Computed outward shift of the neighbours and maximum shift of a host atom, point defects in crystals that contain sodium

The table lists outward shift of the neighbours and maximum shift of a host atom for 21 point defects in crystals that contain sodium, calculated with MACE-MPA-0 in MACE.

```
crystal,crystal structure,defect,mean outward shift of neighbours (Å),max. shift of a host atom (Å)
Na2Zn2O3,P2_1/c,"O vacancy (3-fold site), cell of 27 atoms",-0.3,0.39
NaNbO3,R-3,"Nb-on-Na antisite, cell of 40 atoms",-0.2,0.30
NaInSO,Pmm2,"In-on-Na antisite, cell of 32 atoms",-0.1,0.14
Na6HgSb,P-6m2,"Sb-on-Na antisite (site 2 of 2), cell of 24 atoms",-0.1,1.16
Na2MnCoAs2,P-4m2,"Mn vacancy, cell of 23 atoms",-0.1,0.18
NaS,P-62m,"S vacancy (site 2 of 2), cell of 35 atoms",-0.1,0.28
NaCdP,P6_3mc,"Cd vacancy, cell of 23 atoms",-0.1,0.44
NaLiPt4,F-43m,"Pt-on-Li antisite, cell of 24 atoms",0.0,0.02
NaSrAs,P-62m,"As vacancy (next to 6 Na and 3 Sr), cell of 26 atoms",0.0,0.22
Na2LiRh3O6,C2/m,"Na vacancy, cell of 35 atoms",0.0,0.44
Na3GdBr6,R3,"Na vacancy (site 2 of 3), cell of 29 atoms",0.1,0.34
Na2PtC2,P-3m1,"Na vacancy, cell of 29 atoms",0.1,0.19
Ba2NaOsO6,Fm-3m,"Ba vacancy, cell of 29 atoms",0.1,0.15
Na2FeO4,Cmcm,"Na vacancy (6-fold site), cell of 27 atoms",0.1,0.70
Na3Sb,P6_3/mmc,"Sb vacancy, cell of 23 atoms",0.1,0.42
NaLiNb2O6,R3,"Li vacancy, cell of 39 atoms",0.1,0.16
NaTi2BiO6,R3,"Bi vacancy, cell of 39 atoms",0.1,0.37
NaLuSeS,I4_1md,"Na-on-Lu antisite, cell of 32 atoms",0.1,0.24
NaCrS2,R-3m,"S vacancy, cell of 27 atoms",0.1,0.14
Na2Te,antifluorite,"Na-on-Te antisite, cell of 24 atoms",0.3,0.26
Na2TiCuS4,P-6m2,"Cu-on-S antisite (next to 3 Cu), cell of 32 atoms",0.4,0.47
```

This table shows no consistent relation between the maximum shift of a host atom and the outward shift of the neighbours. The maximum shift of a host atom spans 0.02 Å (the Pt-on-Li antisite in NaLiPt4) to 1.16 Å (the Sb-on-Na antisite in Na6HgSb).